# Calculated net spin moment per atom and density of states near the Fermi level for films that contain tin

The table below lists the net spin moment per atom and density of states near the Fermi level of 13 films that contain tin, all calculated with r2SCAN in the unnamed plane-wave code. These calculations start from structures that had already been relaxed with PBEsol.

```
crystal	crystal structure	film	net moment per atom (μB)	DOS within 0.2 eV of the Fermi level (states/eV per atom)
Mn3Fe3Sn2(0001)	–	8 Å, Fe at the surface	1.99	0.99
Mn3Ni3Sn2(0001)	–	8 Å, Ni at the surface	1.41	0.54
Co3Ru3Si3Ge2Sn(100)	–	14 Å, Sn at the surface	0.17	0.42
MnNi2Sn(110)	Heusler	8.4 Å	1.19	0.57
FeSn(10-10)	P6/mmm	7.5 Å	1.24	0.71
Ti3Mn3Sn2(0001)	–	8 Å, Ti at the surface	0.80	0.80
Fe3Sn(0001)	–	8 Å, Sn at the surface	1.95	0.81
ScVSn2(100)	Pmn2_1	4.2 Å	0.76	0.71
CoRu2Sn(110)	Heusler	6.5 Å	1.04	0.82
Mn3Sn(0001)	–	8 Å, Mn at the surface	2.39	0.92
Ti3Sn(110)	Fm-3m	6.9 Å	0.83	0.82
MnAlCoSn(110)	–	8 Å, Sn at the surface	0.73	0.49
Fe6SiSn(0001)	–	8 Å, Si at the surface	1.95	0.86
```

Among these crystals, Mn3Fe3Sn2(0001) has the highest density of states near the Fermi level (0.99 states/eV per atom). The lowest value, 0.42 states/eV per atom, is found for Co3Ru3Si3Ge2Sn(100). One trend stands out: when the net spin moment per atom is larger, the density of states near the Fermi level is in most cases higher too. Not every pair follows it. Compare Mn3Ni3Sn2(0001) and Ti3Mn3Sn2(0001): the net spin moment per atom of Mn3Ni3Sn2(0001) is 1.41 μB, that of Ti3Mn3Sn2(0001) is 0.80 μB, but for the density of states near the Fermi level we find 0.54 states/eV per atom for Mn3Ni3Sn2(0001) and 0.80 states/eV per atom for Ti3Mn3Sn2(0001), so the density of states near the Fermi level of Mn3Ni3Sn2(0001) is lower. Of the crystals listed, 3 contain cobalt. Their mean density of states near the Fermi level is 0.58 states/eV per atom, while the others have a mean of 0.77 states/eV per atom.